# Films with (10-10) faces: electron affinity and band gap

The 10 films with (10-10) faces in the following table were each treated with HSE06 in VASP, and the table shows the calculated electron affinity and band gap. Each crystal structure was first relaxed with r2SCAN, and the calculations were then performed on the relaxed structures.

```
crystal            crystal structure              film  electron affinity (eV)  band gap (eV)
InN(10-10)                  wurtzite            15.3 Å                     4.9           0.82
ZnHgS2(10-10)                 P6_3mc            10.2 Å                     4.4           1.66
CdCN2(10-10)                    R-3m             6.1 Å                     4.3           1.62
AlAs(10-10)                 wurtzite            10.4 Å                     3.5           2.26
GaSb(10-10)                 wurtzite             3.7 Å                     3.5           1.91
KSnAs(10-10)                  P6_3mc             3.6 Å                     3.4           1.14
ScAl2GaO6(10-10)               P-3m1             8.2 Å                     3.2           4.07
Cs2ScCoBr6(10-10)              P-3m1            13.1 Å                     2.0           2.12
SiC(10-10)                  wurtzite  10.7 Å, H-capped                     1.8           3.72
BN(10-10)                   wurtzite             4.4 Å                     0.9           5.60
```

At the top of the range for electron affinity is InN(10-10), with 4.9 eV. At the bottom is BN(10-10), with 0.9 eV. The electron affinity and the band gap broadly move in opposite directions. A crystal with a larger electron affinity will usually have a smaller band gap, though not always. ZnHgS2(10-10) and KSnAs(10-10) go against this tendency. The electron affinity is larger for ZnHgS2(10-10) (4.4 eV) than for KSnAs(10-10) (3.4 eV), whereas the band gap of ZnHgS2(10-10), 1.66 eV, is larger than that of KSnAs(10-10), 1.14 eV.